## Change in volume per atom, maximum atomic spin moment and distance to the site's neighbours in a set of point defects in crystals that contain oxygen

The table below lists the change in volume per atom, maximum atomic spin moment and distance to the site's neighbours of 14 point defects in crystals that contain oxygen, all calculated with r2SCAN in the unnamed code.

```
crystal	crystal structure	defect	change in volume (%)	max. spin moment of an atom (μB)	mean distance to neighbours (Å)
BiFeO3	R3c	K-doped, cell of 40 atoms	-1.2	3.8	2.703
LaNbO4	I4_1/a	10% Ce	-0.3	0.9	2.490
SrCaO4	C2	La-doped, cell of 54 atoms	1.5	0.5	2.483
LiNbO3	R3c	Gd-doped, cell of 40 atoms	2.9	6.7	2.225
Y2O3	Ia-3	Pd-doped, cell of 40 atoms	-1.2	0.6	2.197
MgZn2O3	P3m1	Ag-doped, cell of 48 atoms	1.2	0.3	2.197
SrTiO3	cubic perovskite	Gd-doped, cell of 40 atoms	4.5	6.5	2.116
WO3	P4/ncc	25% Er	9.4	3.3	2.114
Ta2O5	Pmmn	25% Zr	3.4	0.3	2.091
GdBi2ClO4	P4/mmm	25% Sn, −3% biaxial strain in the (001) plane	-1.1	6.9	2.089
TiO2	I4_1/amd	Zn-doped, cell of 30 atoms	0.8	0.1	2.040
Li2TaNbO6	R3	Ti-doped, cell of 40 atoms	-0.5	0.2	1.975
SrSnO3	Pnma	Al-doped, cell of 40 atoms	-1.9	0.1	1.948
RbReO4	I4_1/a	Mo-doped, cell of 48 atoms	0.1	0.2	1.772
```

Between the maximum atomic spin moment and the change in volume per atom there is no clear relation in this table. No crystal in the table exceeds WO3 with 25% Er in change in volume per atom, which reaches 9.4 % there, and none falls below Al-doped SrSnO3, at -1.9 %.